For 13 crystals that contain cadmium I calculated basal-plane lattice thermal conductivity at 300 K and formation energy with PBEsol. The runs were done in the unnamed code, and the results are in the table. Note on the mass column: it is determined by the formula and involves no calculation.

```
crystal             mean atomic mass (u)  basal-plane lattice thermal conductivity at 300 K (W/(m K))  formation energy (eV/atom)
CdS (wurtzite)                     72.23                                                         14.2                       −0.65
CdGeP2 (I-42d)                     61.75                                                         13.9                       −0.10
Zn5Cd2S7 (R3m)                     55.44                                                         10.6                       −0.75
Zn5CdSe2S4 (P3m1)                  60.46                                                         10.1                       −0.73
ZnCd3S4 (P3m1)                     66.36                                                          8.6                       −0.67
CdZnS2 (P3m1)                      60.48                                                          8.0                       −0.71
CdSe (wurtzite)                    95.69                                                          7.6                       −0.57
Cd2GeSnAs4 (I-4)                   89.48                                                          6.8                       −0.07
MgCd2Se3 (P3m1)                    81.01                                                          5.7                       −0.78
Mg2Cd3Te5 (R3m)                   102.38                                                          5.1                       −0.56
Zn3CdTe2Se2 (P3m1)                 90.21                                                          4.7                       −0.46
Cd3TeS2 (P3m1)                     88.16                                                          4.5                       −0.51
CdAg2SnTe4 (I-42m)                119.66                                                          1.8                       −0.16
```

The highest basal-plane lattice thermal conductivity at 300 K in the table belongs to CdS (14.2 W/(m K)), the lowest to CdAg2SnTe4 (1.8 W/(m K)). Sorting by basal-plane lattice thermal conductivity at 300 K roughly reverses the order by mean atomic mass, with a higher basal-plane lattice thermal conductivity at 300 K usually meaning a lower mean atomic mass. Compare CdS with Zn5CdSe2S4: basal-plane lattice thermal conductivity at 300 K 14.2 W/(m K) against 10.1 W/(m K), so CdS has the higher basal-plane lattice thermal conductivity at 300 K. Its mean atomic mass, 72.23 u, is still higher than the 60.46 u of Zn5CdSe2S4.